# Electron affinity, ionisation energy and band gap for films with (11-20) faces

The electron affinity, ionisation energy and band gap below were calculated for 18 films with (11-20) faces with PBEsol+D3(BJ), using GPAW 26.7.0. Structures were relaxed beforehand with PBEsol.

<table>
<tr><th>crystal</th><th>crystal structure</th><th>film</th><th>electron affinity (eV)</th><th>ionisation energy (eV)</th><th>band gap (eV)</th></tr>
<tr><td>Si3SnC4(11-20)</td><td>P3m1</td><td>8.0 Å</td><td>4.73</td><td>5.0</td><td>0.29</td></tr>
<tr><td>In4AsP3(11-20)</td><td>–</td><td>10 Å, As at the surface</td><td>4.09</td><td>5.1</td><td>0.96</td></tr>
<tr><td>ZnSiN2(11-20)</td><td>P3m1</td><td>4.6 Å</td><td>4.48</td><td>5.6</td><td>1.16</td></tr>
<tr><td>AgBiPI(11-20)</td><td>R3m</td><td>4.1 Å</td><td>3.78</td><td>4.5</td><td>0.70</td></tr>
<tr><td>TlAgSe2(11-20)</td><td>R3m</td><td>4.3 Å</td><td>4.51</td><td>5.5</td><td>1.03</td></tr>
<tr><td>Zn2Hg2TeS3(11-20)</td><td>–</td><td>8 Å, Te at the surface</td><td>3.97</td><td>5.4</td><td>1.47</td></tr>
<tr><td>MgCdTeS(11-20)</td><td>P3m1</td><td>8.6 Å</td><td>4.00</td><td>5.9</td><td>1.93</td></tr>
<tr><td>In2TeC(11-20)</td><td>R3m</td><td>7.9 Å</td><td>4.06</td><td>4.8</td><td>0.70</td></tr>
<tr><td>In2PN(11-20)</td><td>P3m1</td><td>5.7 Å</td><td>4.56</td><td>5.2</td><td>0.60</td></tr>
<tr><td>AlGaPN(11-20)</td><td>P3m1</td><td>3.5 Å</td><td>3.17</td><td>5.7</td><td>2.50</td></tr>
<tr><td>MgSiAs2(11-20)</td><td>P3m1</td><td>10.1 Å</td><td>4.30</td><td>4.7</td><td>0.42</td></tr>
<tr><td>AlGaSbP(11-20)</td><td>P3m1</td><td>8.2 Å</td><td>3.90</td><td>5.1</td><td>1.19</td></tr>
<tr><td>Al2PN(11-20)</td><td>R3m</td><td>5.2 Å</td><td>4.45</td><td>5.2</td><td>0.77</td></tr>
<tr><td>Ga2AsN(11-20)</td><td>P3m1</td><td>3.6 Å</td><td>3.19</td><td>5.2</td><td>2.05</td></tr>
<tr><td>ZnS(11-20)</td><td>wurtzite</td><td>5.7 Å</td><td>3.44</td><td>6.2</td><td>2.79</td></tr>
<tr><td>Ga2SbAs(11-20)</td><td>–</td><td>8 Å, As at the surface</td><td>3.85</td><td>4.7</td><td>0.81</td></tr>
<tr><td>GaInP2(11-20)</td><td>R3m</td><td>6.0 Å</td><td>4.87</td><td>5.3</td><td>0.45</td></tr>
<tr><td>AlAs(11-20)</td><td>wurtzite</td><td>10.0 Å</td><td>3.84</td><td>5.4</td><td>1.53</td></tr>
</table>

The ionisation energy is mostly higher where the band gap is larger. Ga2AsN(11-20) and ZnSiN2(11-20) break the pattern. The band gap of Ga2AsN(11-20) is larger (2.05 eV against 1.16 eV), but its ionisation energy is lower (5.2 eV against 5.6 eV). The ionisation energy is highest for ZnS(11-20), at 6.2 eV, and lowest for AgBiPI(11-20), at 4.5 eV. The 3 crystals that contain sulfur have a mean ionisation energy of 5.8 eV. The others average 5.1 eV.